Computed band gap, effective electron mass, electronic permittivity and elastic constant C12 for crystals that contain strontium

We calculated the band gap, effective electron mass, electronic permittivity and elastic constant C12 of 19 crystals that contain strontium with PBEsol, using VASP 6.6.1. The results are given in the table.

| crystal | structure | band gap (eV) | electron mass (mₑ) | electronic relative permittivity | C12 (GPa) |
|---|---|---|---|---|---|
| BaSrF4 | P4/nmm | 6.69 | 0.5 | 2.4 | 49.1 |
| Sr6SnO8 | Fm-3m | 2.41 | 0.4 | 3.7 | 50.1 |
| SrC2 | I4/mmm | 1.41 | 0.5 | 3.7 | 32.3 |
| Sr3PCl3 | Pm-3m | 1.47 | 0.4 | 4.5 | 10.3 |
| Sr2ZrPbO6 | Fm-3m | 2.67 | 0.4 | 4.8 | 78.2 |
| SrBrF | P4/nmm | 5.02 | 0.5 | 3.3 | 28.7 |
| SrBi2O6 | P-31m | 1.26 | 0.4 | 4.5 | 90.2 |
| K2SrC2O6 | R-3m | 3.93 | 0.7 | 2.5 | 36.1 |
| Sr3HfTi2O9 | P-3m1 | 2.21 | 0.6 | 5.6 | 106.8 |
| SrMg2N2 | P4mm | 1.16 | 0.2 | 5.7 | 14.2 |
| Ba2SrCl6 | P-62m | 4.24 | 0.6 | 3.4 | 33.5 |
| SrSn2PbO6 | P4/mmm | 1.36 | 0.2 | 5.2 | 90.1 |
| Sr4SeS3 | Pm-3m | 2.20 | 0.4 | 5.0 | 17.3 |
| SrMgFeH6 | F-43m | 1.42 | 0.9 | 5.4 | 28.4 |
| SrSnO3 | cubic perovskite | 1.30 | 0.2 | 4.3 | 81.8 |
| Sr2NCl | R-3m | 1.77 | 0.5 | 4.8 | 31.6 |
| SrTi2PbO6 | Fm-3m | 1.91 | 0.6 | 7.5 | 115.9 |
| SrCa2P2 | P-3m1 | 1.53 | 0.7 | 7.0 | 36.1 |
| SrCa2F6 | I4/mmm | 6.95 | 0.6 | 2.3 | 66.8 |

The elastic constant C12 is highest for SrTi2PbO6 and lowest for Sr3PCl3. Across the table, the electronic permittivity does not predict the elastic constant C12 in any clear way. The 3 crystals that contain lead have a mean elastic constant C12 of 94.7 GPa. The others have a mean of 44.6 GPa. Calculated with PBEsol, band gaps are usually smaller than in measurements.